For 13 films that contain oxygen, the ionisation energy and minimum direct gap listed here were calculated with optB88-vdW, using CP2K.

| crystal | crystal structure | film | ionisation energy (eV) | minimum direct gap (eV) |
|---|---|---|---|---|
| Li2O(010) | Pnma | 7.7 Å | 4.0 | 2.44 |
| LaCO(010) | C2/m | 4.0 Å | 5.2 | 3.69 |
| CdO(110) | zinc blende | 5.5 Å | 5.8 | 0.77 |
| Hf3Sn3Se4O8(010) | – | 7 Å, Se at the surface | 5.9 | 0.89 |
| Ge5Se2O8(001) | – | 9 Å, Se at the surface | 6.5 | 1.12 |
| Y2ScAlO6(11-20) | – | 8 Å, O at the surface | 6.5 | 3.69 |
| ZrO2(100) | P4_2/nmc | 3.6 Å | 6.6 | 3.60 |
| Y6Sc3Al3Se4O14(11-20) | – | 8 Å, Se at the surface | 6.9 | 2.38 |
| Ta2O5(110) | Cmmm | 7.4 Å | 6.9 | 3.21 |
| LiNbO3(0001) | R-3 | 14.2 Å | 7.0 | 3.85 |
| ZnWO4(001) | P2/c | 9.9 Å | 8.1 | 3.44 |
| HfSnO4(010) | – | 7 Å, O at the surface | 8.1 | 2.26 |
| GeO2(0001) | P3_221 | 7.6 Å | 8.5 | 2.66 |

Across the table, the ionisation energy is highest for GeO2(0001) (8.5 eV) and lowest for Li2O(010) (4.0 eV). Across these crystals, the ionisation energy does not follow the minimum direct gap in any evident way.